For 11 crystals that contain zinc, mean nearest-neighbour distance, band gap and effective hole mass were calculated with r2SCAN using VASP. The results are given below. It cannot be concluded from these calculations that all of these crystals can be made. Some exist only on paper.

```
crystal              mean nearest-neighbour distance (Å)  band gap (eV)  hole mass (mₑ)
ZnCdHgTe3 (Imm2)                                  2.7521           0.64           0.134
Mg2ZnCdSe2S2 (C2/m)                               2.6079           1.10           0.489
Zn5PbSe6 (P3m1)                                   2.4912           0.75           0.447
Zn2TeS (P-4m2)                                    2.4460           1.42           0.283
Zn2BeHg3Se6 (Cm)                                  2.4409           0.37           0.136
ZnHg3S4 (P6_3mc)                                  2.4235           0.41           0.157
Zn5PbSe3S3 (Cm)                                   2.3965           1.39           0.665
ZnBeCdHgS4 (Cm)                                   2.3030           1.21           0.458
Ca3ZnO4 (P-6m2)                                   2.1992           2.54           1.990
MgZn2GaInO6 (Pm)                                  1.9657           1.38           1.011
ZnSiO3 (R3c)                                      1.8190           4.53           1.984
```

In general, where the effective hole mass is larger, the mean nearest-neighbour distance is smaller. The tendency does not hold for Mg2ZnCdSe2S2 compared with ZnHg3S4. Although the effective hole mass of Mg2ZnCdSe2S2 is larger (0.489 mₑ against 0.157 mₑ), its mean nearest-neighbour distance, 2.6079 Å, is larger than the 2.4235 Å of ZnHg3S4.

Another exception occurs for Zn5PbSe6 relative to Zn2BeHg3Se6. Effective hole mass: 0.447 mₑ for Zn5PbSe6, 0.136 mₑ for Zn2BeHg3Se6, so the effective hole mass of Zn5PbSe6 is larger. Mean nearest-neighbour distance: 2.4912 Å for Zn5PbSe6, 2.4409 Å for Zn2BeHg3Se6, so the mean nearest-neighbour distance of Zn5PbSe6 is larger. The largest mean nearest-neighbour distance in the table belongs to ZnCdHgTe3 (2.7521 Å), the smallest to ZnSiO3 (1.8190 Å).